Calculations with GPAW at the PBE+D3(BJ) level furnish the change in volume per atom and distance to the site's neighbours of the 10 point defects in crystals that contain platinum collected in the following table.

\begin{tabular}{lrrrr}
\hline
crystal & crystal structure & defect & change in volume (\%) & mean distance to neighbours (Å) \\
\hline
Pt2SnSe6 & P-3m1 & Br-doped, cell of 36 atoms & 1.584 & 2.8962 \\
TiPtTe3S & Pm & Bi-doped, cell of 24 atoms & 0.206 & 2.8427 \\
TiPtTe2Se2 & P3m1 & 25\% Bi & 0.142 & 2.7551 \\
PtSe2 & CdI2 type & Bi-doped, cell of 27 atoms & 2.876 & 2.7104 \\
PtSnS4 & P2/m & 25\% As, −2.25\% biaxial strain in the (001) plane & 2.800 & 2.7021 \\
PtTe & R-3m & 12.5\% Sb & -0.184 & 2.6087 \\
PtTeS & P3m1 & As-doped, cell of 27 atoms & 0.758 & 2.5495 \\
Pt4TeSe5S2 & Cm & 25\% As & -0.762 & 2.5399 \\
PtSn2S6 & P-3m1 & As-doped, cell of 36 atoms & -0.703 & 2.4831 \\
PtSnSe4 & P-3m1 & 25\% P & -5.627 & 2.4035 \\
\hline
\end{tabular}

The distance to the site's neighbours is largest for Br-doped Pt2SnSe6, with 2.8962 Å, and smallest for PtSnSe4 with 25% P, with 2.4035 Å. There is a general tendency for the distance to the site's neighbours to be larger in those crystals whose change in volume per atom is larger. Compare PtSnS4 with 25% As with Bi-doped TiPtTe3S. With 2.800 % against 0.206 %, PtSnS4 with 25% As has a larger change in volume per atom, yet its distance to the site's neighbours of 2.7021 Å is smaller than the 2.8427 Å of Bi-doped TiPtTe3S.